### Crystals of space group P3m1: mean nearest-neighbour distance and formation energy

The table below lists mean nearest-neighbour distance and formation energy for 11 crystals of space group P3m1, all calculated with LDA in SIESTA 5.4.2.

```
crystal       mean nearest-neighbour distance (Å)  formation energy (eV/atom)
Si3GeO8                                    1.6134                     -2.5756
MgZn2CdO4                                  1.9708                     -1.9088
MgHgO2                                     2.0100                     -1.8477
Zn6SeS5                                    2.3171                     -0.8143
ZrSn2Te3SeS2                               2.7374                     -0.5990
ZnPbSeS                                    2.4814                     -0.4420
Al3Cu3Ir2                                  2.4445                     -0.3375
Mo3SnTe7Se                                 2.7897                     -0.2163
In6SbAs5                                   2.6299                     -0.1833
GaIn2Sb2As                                 2.6348                     -0.1214
GaIn4B3Sb8                                 2.4613                      0.3078
```

There is a general tendency for a higher formation energy to come with a larger mean nearest-neighbour distance. Not every pair follows it. For GaIn4B3Sb8 the formation energy is 0.3078 eV/atom and for ZrSn2Te3SeS2 it is -0.5990 eV/atom, but the mean nearest-neighbour distance of GaIn4B3Sb8 (2.4613 Å) is smaller than that of ZrSn2Te3SeS2 (2.7374 Å). Same story for GaIn2Sb2As versus Mo3SnTe7Se. The formation energy of GaIn2Sb2As is higher, -0.1214 eV/atom compared with -0.2163 eV/atom, but its mean nearest-neighbour distance is smaller, at 2.6348 Å against 2.7897 Å for Mo3SnTe7Se. Among the crystals, 3 contain oxygen. Their mean formation energy is -2.1107 eV/atom, against -0.3008 eV/atom for the remaining ones.